Here we compare 12 antimony-doped crystals in terms of their change in volume per atom and distance to the site's neighbours. The values were computed with PBE+D3(BJ), using VASP.

| crystal | crystal structure | defect | change in volume (%) | mean distance to neighbours (Å) |
|---|---|---|---|---|
| HfSe2 | CdI2 type | Sb-doped, cell of 27 atoms | −0.9 | 2.8793 |
| Hf2SeS3 | P3m1 | Sb-doped, cell of 24 atoms | 1.1 | 2.9244 |
| NbWTeS3 | P3m1 | Sb-doped, cell of 24 atoms | 2.9 | 2.4814 |
| W3MoTe2Se6 | Pmm2 | Sb-doped, cell of 24 atoms | −0.6 | 2.7718 |
| PtSe2 | CdI2 type | Sb-doped, −2% biaxial strain in the (0001) plane, cell of 27 atoms | 0.8 | 2.6367 |
| Mo2TeSe3 | P-3m1 | Sb-doped, cell of 36 atoms | −0.7 | 2.7808 |
| TaNbW2S8 | Pmm2 | Sb-doped, cell of 24 atoms | 4.0 | 2.5918 |
| WMoSe2S2 | R3m | Sb-doped, cell of 24 atoms | 1.1 | 2.7185 |
| Mo2SeS3 | Pmm2 | Sb-doped, cell of 24 atoms | 1.2 | 2.7635 |
| Rb3KSe2Br6Cl6 | R3m | Sb-doped, cell of 36 atoms | 1.3 | 2.6054 |
| W3MoSe7S | P3m1 | Sb-doped, cell of 48 atoms | 0.5 | 2.7598 |
| ZrHfSe4 | P-3m1 | Sb-doped, cell of 24 atoms | −0.3 | 2.9154 |

Of the crystals in the table, Sb-doped TaNbW2S8 has the largest change in volume per atom, at 4.0 %, and Sb-doped HfSe2 the smallest, at −0.9 %. There is a general tendency for the distance to the site's neighbours to be smaller where the change in volume per atom is larger.

The tendency breaks down for Sb-doped Hf2SeS3 and Sb-doped W3MoTe2Se6: Sb-doped Hf2SeS3 has the larger change in volume per atom of the two (1.1 % against −0.6 %), yet its distance to the site's neighbours (2.9244 Å) is larger than that of Sb-doped W3MoTe2Se6 (2.7718 Å). The pair of Sb-doped Mo2SeS3 and Sb-doped PtSe2 also runs against the trend. The change in volume per atom of Sb-doped Mo2SeS3 is larger, at 1.2 % compared with 0.8 % for Sb-doped PtSe2, but its distance to the site's neighbours of 2.7635 Å is larger than the 2.6367 Å found for Sb-doped PtSe2.